For 11 crystals of space group Cmmm the calculated formation energy, volume per atom and minimum optical phonon frequency are given below. The calculations used PET-MAD-S 1.6 and were run in UPET 0.3.1.

```
crystal     formation energy (eV/atom)  volume per atom (Å³)  min. optical phonon at Γ (cm⁻¹)
Mg2AlTlBr8                       -1.40                29.617                             -140
KAl2TlCl8                        -1.68                26.002                              -67
NbPSe4                           -0.23                23.129                             -124
Hf2W                              0.16                19.681                               28
LaSc2F9                          -4.23                19.377                             -148
NbW3                             -0.03                16.445                               87
TaNbMo4                          -0.12                16.429                              138
TaNbSi2                          -0.26                15.825                             -121
TiAl6Mo                          -0.41                15.151                              149
V5Si                             -0.27                13.164                              158
MgZnF4                           -3.24                11.182                               80
```

The volume per atom is largest for Mg2AlTlBr8, with 29.617 Å³, and smallest for MgZnF4, with 11.182 Å³. Broadly, a higher minimum optical phonon frequency comes with a smaller volume per atom in this table, although the pattern is not strict. The tendency does not hold for KAl2TlCl8 and LaSc2F9. Although KAl2TlCl8 has the higher minimum optical phonon frequency, -67 cm⁻¹ compared with -148 cm⁻¹, its volume per atom of 26.002 Å³ is larger than the 19.377 Å³ of LaSc2F9. The same kind of departure appears for Hf2W and TaNbSi2. Here Hf2W reaches a higher minimum optical phonon frequency, 28 cm⁻¹ as opposed to -121 cm⁻¹, and still its volume per atom is larger, at 19.681 Å³ compared with 15.825 Å³ for TaNbSi2. Averaged over the 3 crystals that contain aluminium, the volume per atom is 23.590 Å³. For the rest it is 16.904 Å³. When the table shows a phonon frequency below zero, it should be read as imaginary. That points to a structure that is not stable as it stands in this form.